The table lists the mean nearest-neighbour distance and density of 14 crystals that contain tin. The values were calculated with MACE-MPA-0 in MACE. The mean atomic mass depends only on the formula. The calculations do not affect it.

| crystal | structure | mean atomic mass (u) | mean nearest-neighbour distance (Å) | density (g/cm³) |
|---|---|---|---|---|
| Zr2NbSnO8 | Amm2 | 44 | 2.059 | 6.1 |
| SnC7 | Pmm2 | 25 | 1.654 | 5.5 |
| Ge2Sn5Pb3 | R3m | 136 | 2.802 | 6.4 |
| Si3Sn | Cmcm | 51 | 2.417 | 3.6 |
| Ti2GeSnO8 | Immm | 35 | 1.947 | 5.3 |
| Ni2CuSn | Cmcm | 75 | 2.553 | 9.4 |
| Ir5Sn7 | I4mm | 149 | 2.662 | 12.2 |
| Ba2TaSnO6 | R-3m | 67 | 2.223 | 7.2 |
| PbSnS2 | P4/mmm | 98 | 2.967 | 6.2 |
| Co3Ag3Sn2 | R3m | 92 | 2.623 | 9.3 |
| GeSnPb8C6 | F-43m | 120 | 2.426 | 8.7 |
| Zr2SnPb3O9 | Cmmm | 71 | 2.206 | 8.1 |
| Zr2SiSnO8 | Amm2 | 38 | 1.935 | 5.6 |
| Mg3Al2SnO8 | Cm | 27 | 1.942 | 4.0 |

Most crystals with a higher mean atomic mass also show a larger mean nearest-neighbour distance. Ir5Sn7 goes against this tendency when set beside PbSnS2. Its mean atomic mass is higher (149 u against 98 u). Its mean nearest-neighbour distance is smaller (2.662 Å against 2.967 Å). Among these crystals, the mean nearest-neighbour distance is largest for PbSnS2 and smallest for SnC7. The values are 2.967 Å and 1.654 Å.